With WC in Quantum ESPRESSO 7.5, we calculate the density of states near the Fermi level and work function of 11 films that contain tungsten and list them below. The structures come from an earlier relaxation with PBEsol.

| crystal | crystal structure | film | DOS within 0.2 eV of the Fermi level (states/eV per atom) | work function (eV) |
|---|---|---|---|---|
| VW2Si6(110) | Immm | 8.8 Å | 0.55 | 5.022 |
| Hf3W2C5(001) | – | 12 Å, W at the surface | 0.53 | 4.085 |
| Ta3WMo(100) | – | 7 Å, Mo at the surface | 0.97 | 4.181 |
| Ru3W3S2O10(100) | – | 10 Å, S at the surface | 0.36 | 4.846 |
| Ta4W(100) | – | 7 Å, Ta at the surface | 0.97 | 4.083 |
| Ru3W3Se2O10(100) | – | 10 Å, Se at the surface | 0.49 | 4.691 |
| W2Ge3O10(001) | – | 7 Å, W at the surface | 0.29 | 3.635 |
| RuWO4(100) | – | 10 Å, O at the surface | 0.58 | 5.531 |
| Ta2WMo(010) | Immm | 9.2 Å | 0.77 | 4.801 |
| TaNb2Ru4W(010) | – | 12 Å, W at the surface | 0.82 | 4.847 |
| WP(100) | I4_1md | 8.0 Å | 0.50 | 4.924 |

Ru3W3S2O10(100) and Ta2WMo(010) have nearly the same work function, 4.846 eV and 4.801 eV, yet their density of states near the Fermi level differs clearly: 0.36 states/eV per atom against 0.77 states/eV per atom. Across the table, the work function and the density of states near the Fermi level vary without a clear pattern between them. The mean density of states near the Fermi level comes to 0.88 states/eV per atom for the 4 crystals that contain tantalum, against 0.47 states/eV per atom for the rest.